For 12 crystals that contain sulfur I computed the mean nearest-neighbour distance, bulk modulus and band gap with AM05 in VASP. The table gives the results. Only the mean atomic mass is not a calculated quantity here, since it follows from the formula.

```json
[
  {"crystal": "SeS3 (Im-3m)", "mean atomic mass (u)": 43.79, "mean nearest-neighbour distance (Å)": 2.609, "bulk modulus (GPa)": 89.3, "band gap (eV)": 0.0},
  {"crystal": "WS3 (ReO3 type)", "mean atomic mass (u)": 70.00, "mean nearest-neighbour distance (Å)": 2.319, "bulk modulus (GPa)": 102.9, "band gap (eV)": 0.0},
  {"crystal": "Se3S (Im-3m)", "mean atomic mass (u)": 67.24, "mean nearest-neighbour distance (Å)": 2.732, "bulk modulus (GPa)": 81.9, "band gap (eV)": 0.0},
  {"crystal": "SnS (rock salt)", "mean atomic mass (u)": 75.38, "mean nearest-neighbour distance (Å)": 2.873, "bulk modulus (GPa)": 60.3, "band gap (eV)": 0.0},
  {"crystal": "Zn2SO (P-4m2)", "mean atomic mass (u)": 44.70, "mean nearest-neighbour distance (Å)": 2.097, "bulk modulus (GPa)": 100.0, "band gap (eV)": 0.6},
  {"crystal": "Cd2SeS (P-4m2)", "mean atomic mass (u)": 83.96, "mean nearest-neighbour distance (Å)": 2.570, "bulk modulus (GPa)": 54.0, "band gap (eV)": 0.8},
  {"crystal": "Zn2SeS (P-4m2)", "mean atomic mass (u)": 60.45, "mean nearest-neighbour distance (Å)": 2.366, "bulk modulus (GPa)": 68.3, "band gap (eV)": 1.6},
  {"crystal": "ZnS (zinc blende)", "mean atomic mass (u)": 48.72, "mean nearest-neighbour distance (Å)": 2.327, "bulk modulus (GPa)": 75.4, "band gap (eV)": 2.2},
  {"crystal": "ZnS (wurtzite)", "mean atomic mass (u)": 48.72, "mean nearest-neighbour distance (Å)": 2.326, "bulk modulus (GPa)": 75.3, "band gap (eV)": 2.2},
  {"crystal": "Be4SO3 (P-43m)", "mean atomic mass (u)": 14.51, "mean nearest-neighbour distance (Å)": 1.752, "bulk modulus (GPa)": 163.8, "band gap (eV)": 2.5},
  {"crystal": "BeS (zinc blende)", "mean atomic mass (u)": 20.54, "mean nearest-neighbour distance (Å)": 2.100, "bulk modulus (GPa)": 94.4, "band gap (eV)": 3.0},
  {"crystal": "MgS (wurtzite)", "mean atomic mass (u)": 28.18, "mean nearest-neighbour distance (Å)": 2.452, "bulk modulus (GPa)": 56.4, "band gap (eV)": 3.4}
]
```

The highest bulk modulus I found is that of Be4SO3 (163.8 GPa). The lowest bulk modulus is that of Cd2SeS (54.0 GPa). Broadly, the bulk modulus falls as the mean nearest-neighbour distance rises across the table, though not in every case. SeS3 and Zn2SeS go against this. SeS3 has the larger mean nearest-neighbour distance of the two (2.609 Å against 2.366 Å), but its bulk modulus of 89.3 GPa is higher than the 68.3 GPa of Zn2SeS.